# Distance to the site's neighbours, change in volume per atom and maximum gap near the Fermi level for aluminium-doped crystals

Below you will find 12 aluminium-doped crystals. Their distance to the site's neighbours, change in volume per atom and maximum gap near the Fermi level were computed with r2SCAN in VASP 6.6.1.

| crystal | crystal structure | defect | mean distance to neighbours (Å) | change in volume (%) | max. gap near the Fermi level (eV) |
|---|---|---|---|---|---|
| GeCS4 | I-4 | Al-doped, cell of 30 atoms | 2.273 | -0.6 | 2.2 |
| Cd3HgS4 | Amm2 | Al-doped, cell of 32 atoms | 2.277 | -0.9 | 1.1 |
| SiGe3 | P-6m2 | Al-doped, cell of 32 atoms | 2.437 | 0.7 | 0.3 |
| K2CdSe2O6 | R-3m | Al-doped, cell of 44 atoms | 1.684 | 0.3 | 3.9 |
| Sc4InN5 | I4/m | Al-doped, cell of 40 atoms | 2.176 | -1.7 | 1.2 |
| Mg4ZnO5 | C2/m | Al-doped, cell of 30 atoms | 1.969 | 1.4 | 4.0 |
| TiSi4C5 | R3m | Al-doped, cell of 40 atoms | 1.994 | 0.9 | 0.9 |
| ZrHfGe2O8 | I-4 | Al-doped, cell of 24 atoms | 1.795 | -0.2 | 4.6 |
| Si7SnC8 | F-43m | Al-doped, cell of 32 atoms | 2.012 | 0.9 | 1.8 |
| MgZn2Se3 | P3m1 | Al-doped, cell of 24 atoms | 2.453 | 2.0 | 2.0 |
| ZnCd2SeS2 | Imm2 | Al-doped, cell of 30 atoms | 2.348 | 1.3 | 1.6 |
| SiGe5N8 | R-3m | Al-doped, cell of 28 atoms | 1.895 | 0.1 | 2.7 |

Among these crystals, Al-doped MgZn2Se3 has the largest change in volume per atom (2.0 %) and Al-doped Sc4InN5 the smallest (-1.7 %). We do not see any clear link between change in volume per atom and distance to the site's neighbours for these crystals.